## Computed defect formation energy, outward shift of the neighbours and maximum shift of a host atom of titanium vacancies

The following table collects the calculated defect formation energy, outward shift of the neighbours and maximum shift of a host atom of 14 titanium vacancies. The calculations were carried out in the unnamed plane-wave code at the r2SCAN level.

```json
[
  {"crystal": "NaTiO2", "crystal structure": "R3m", "defect": "Ti vacancy, cell of 27 atoms", "defect formation energy (eV)": 0.961, "mean outward shift of neighbours (Å)": 0.18, "max. shift of a host atom (Å)": 0.5},
  {"crystal": "TiAlPt2", "crystal structure": "P4/mmm", "defect": "Ti vacancy, −1% biaxial strain in the (001) plane, cell of 47 atoms", "defect formation energy (eV)": 1.709, "mean outward shift of neighbours (Å)": -0.04, "max. shift of a host atom (Å)": 0.2},
  {"crystal": "TiAl2", "crystal structure": "Cmmm", "defect": "Ti vacancy, cell of 35 atoms", "defect formation energy (eV)": 2.294, "mean outward shift of neighbours (Å)": -0.03, "max. shift of a host atom (Å)": 0.1},
  {"crystal": "TiTaAl2", "crystal structure": "C2/m", "defect": "Ti vacancy (next to 8 Al, 2 Ta and 2 Ti), cell of 35 atoms", "defect formation energy (eV)": 2.370, "mean outward shift of neighbours (Å)": -0.01, "max. shift of a host atom (Å)": 0.0},
  {"crystal": "ZrTi4N5", "crystal structure": "I4/m", "defect": "Ti vacancy, cell of 29 atoms", "defect formation energy (eV)": 2.679, "mean outward shift of neighbours (Å)": 0.10, "max. shift of a host atom (Å)": 0.1},
  {"crystal": "ZrTiSi4", "crystal structure": "Amm2", "defect": "Ti vacancy, cell of 29 atoms", "defect formation energy (eV)": 3.031, "mean outward shift of neighbours (Å)": -0.09, "max. shift of a host atom (Å)": 0.1},
  {"crystal": "Ti5Ni4P4", "crystal structure": "I4/m", "defect": "Ti vacancy (11-fold site), cell of 25 atoms", "defect formation energy (eV)": 3.231, "mean outward shift of neighbours (Å)": -0.01, "max. shift of a host atom (Å)": 0.1},
  {"crystal": "Zr2HfTiSi4", "crystal structure": "Pm", "defect": "Ti vacancy, cell of 31 atoms", "defect formation energy (eV)": 3.425, "mean outward shift of neighbours (Å)": -0.03, "max. shift of a host atom (Å)": 0.1},
  {"crystal": "Ti", "crystal structure": "P6/mmm", "defect": "Ti vacancy (14-fold site), cell of 35 atoms", "defect formation energy (eV)": 3.650, "mean outward shift of neighbours (Å)": 0.01, "max. shift of a host atom (Å)": 0.0},
  {"crystal": "Hf2TiNb3N6", "crystal structure": "P3m1", "defect": "Ti vacancy, cell of 47 atoms", "defect formation energy (eV)": 3.686, "mean outward shift of neighbours (Å)": 0.09, "max. shift of a host atom (Å)": 0.1},
  {"crystal": "Ti4HgPbC2", "crystal structure": "P-6m2", "defect": "Ti vacancy (site 1 of 2), cell of 31 atoms", "defect formation energy (eV)": 3.831, "mean outward shift of neighbours (Å)": 0.10, "max. shift of a host atom (Å)": 0.1},
  {"crystal": "ZrTiSe4", "crystal structure": "Pmmn", "defect": "Ti vacancy, cell of 23 atoms", "defect formation energy (eV)": 4.542, "mean outward shift of neighbours (Å)": 0.25, "max. shift of a host atom (Å)": 0.7},
  {"crystal": "TiO2", "crystal structure": "C222_1", "defect": "Ti vacancy, cell of 35 atoms", "defect formation energy (eV)": 6.025, "mean outward shift of neighbours (Å)": -0.12, "max. shift of a host atom (Å)": 1.3},
  {"crystal": "TiC", "crystal structure": "R-3m", "defect": "Ti vacancy, +3% biaxial strain in the (111) plane, cell of 31 atoms", "defect formation energy (eV)": 7.085, "mean outward shift of neighbours (Å)": 0.08, "max. shift of a host atom (Å)": 0.1}
]
```

With respect to the outward shift of the neighbours, the extremes are the Ti vacancy in ZrTiSe4 at 0.25 Å and the Ti vacancy in TiO2 at -0.12 Å. No systematic dependence of the outward shift of the neighbours on the defect formation energy can be discerned among the crystals listed.

The energies listed are those of neutral defects, referred to the pure elements for the atoms added or removed.